Below you'll find 9 crystals of space group P4mm with their mean nearest-neighbour distance, net spin moment per atom and degree of spin polarisation near the Fermi level. These are calculated values. The method was rev-vdW-DF2, run in VASP 6.6.1.

```
crystal     mean nearest-neighbour distance (Å)  net moment per atom (μB)  degree of spin polarisation (%)
Fe3Ni3Pt2                                 2.556                       1.4                               46
Co3Ni3Pt2                                 2.550                       1.0                               58
Cr2TeSe                                   2.473                       0.2                               47
Fe2AsCl                                   2.423                       1.2                               17
Fe2SeI2O                                  2.414                       0.7                               50
Ni2Ru2SiGe                                2.369                       0.2                               22
TiBiO3                                    2.013                       0.1                               31
CoRuSb2O6                                 1.989                       0.3                               39
CoNiBi2O6                                 1.983                       0.1                               40
```

Crystals with a larger net spin moment per atom mostly have a larger mean nearest-neighbour distance as well. It is a tendency, not a strict rule. Fe2SeI2O is one case that doesn't fit. Its net spin moment per atom of 0.7 μB is larger than the 0.2 μB of Cr2TeSe. Its mean nearest-neighbour distance of 2.414 Å is smaller than the 2.473 Å of Cr2TeSe. The largest mean nearest-neighbour distance belongs to Fe3Ni3Pt2, with 2.556 Å. The smallest belongs to CoNiBi2O6, with 1.983 Å.